## Computed longitudinal speed of sound, elastic constant C12 and volume per atom of selected crystals of space group P-62m

For this report I calculated the longitudinal speed of sound, elastic constant C12 and volume per atom of 13 crystals of space group P-62m, using PET-OMat-S in UPET, and the results are gathered in the table below.

| crystal | longitudinal speed of sound (km/s) | C12 (GPa) | volume per atom (Å³) |
|---|---|---|---|
| Li6CoSb2 | 3.8 | 20.76 | 17.9 |
| LiLaNi | 3.5 | 27.07 | 20.4 |
| Zr6GeBi2 | 4.4 | 77.01 | 22.9 |
| Hf6Ga2W | 3.6 | 83.00 | 20.4 |
| ThIrPb | 3.6 | 91.00 | 23.9 |
| Hf3Co3SiGe2 | 5.0 | 113.36 | 14.9 |
| CrGaP | 5.7 | 146.55 | 13.2 |
| Ta6Si2B | 5.2 | 147.57 | 15.5 |
| Ti3Ir3Si2Ge | 5.4 | 152.34 | 15.0 |
| Ni6Si2C | 6.6 | 153.60 | 10.2 |
| NbRuB | 6.7 | 153.87 | 12.4 |
| PdPtSi | 4.6 | 189.00 | 14.8 |
| NiReP | 5.6 | 206.99 | 12.1 |

Looking at the volume per atom, the two ends of the range are ThIrPb at 23.9 Å³ and Ni6Si2C at 10.2 Å³. The data suggest that the volume per atom tends to decrease as the longitudinal speed of sound increases, even if not every crystal follows this. Ta6Si2B goes against this. Its longitudinal speed of sound is higher than that of PdPtSi (5.2 km/s against 4.6 km/s), yet its volume per atom is larger (15.5 Å³ against 14.8 Å³).